# Crystals that contain lanthanum: density of states near the Fermi level and mean nearest-neighbour distance

Below you will find 15 crystals that contain lanthanum, together with their density of states near the Fermi level and mean nearest-neighbour distance. These numbers were calculated using GPAW 26.7.0 and LDA. The mean atomic mass is included for comparison. It follows from the formula rather than from the calculations.

```
crystal	structure	DOS within 0.2 eV of the Fermi level (states/eV per atom)	mean atomic mass (u)	mean nearest-neighbour distance (Å)
LaRhGe3	I4mm	0.314	91.94	2.5506
LaNi2Si2	I4/mmm	0.790	62.49	2.4658
LaBi3	Cu3Au type	0.556	191.46	3.4612
LaFeGe3	I4mm	0.479	82.53	2.4326
LaNi2	cubic Laves	0.587	85.43	2.6761
LiLaGa3	I-4m2	0.303	71.00	2.6527
LaPd2Ge2	I4/mmm	0.552	99.40	2.6466
LaRh2	cubic Laves	0.462	114.91	2.8176
LaMn2BiSb	P3m1	0.656	115.91	2.6936
LaC2	I4/mmm	0.331	54.31	1.7263
LaGa3Pd	I-4m2	0.415	90.90	2.6478
LaPd5	P6/mmm	0.803	111.83	2.7086
LaAgPb2	P4/nmm	0.523	165.29	3.0888
LaGe2	P6/mmm	0.701	94.72	2.7647
SrLaGe4	P6/mmm	0.488	86.17	2.7814
```

There is a tendency here: the larger the mean nearest-neighbour distance, the higher the mean atomic mass. It does not hold for every pair. Compared with LaPd2Ge2, SrLaGe4 has the larger mean nearest-neighbour distance (2.7814 Å against 2.6466 Å), yet its mean atomic mass of 86.17 u is lower than the 99.40 u of LaPd2Ge2. LaNi2 and LaRhGe3 form another exception: LaNi2 has the larger mean nearest-neighbour distance (2.6761 Å against 2.5506 Å), yet its mean atomic mass of 85.43 u is lower than that of LaRhGe3, which is 91.94 u.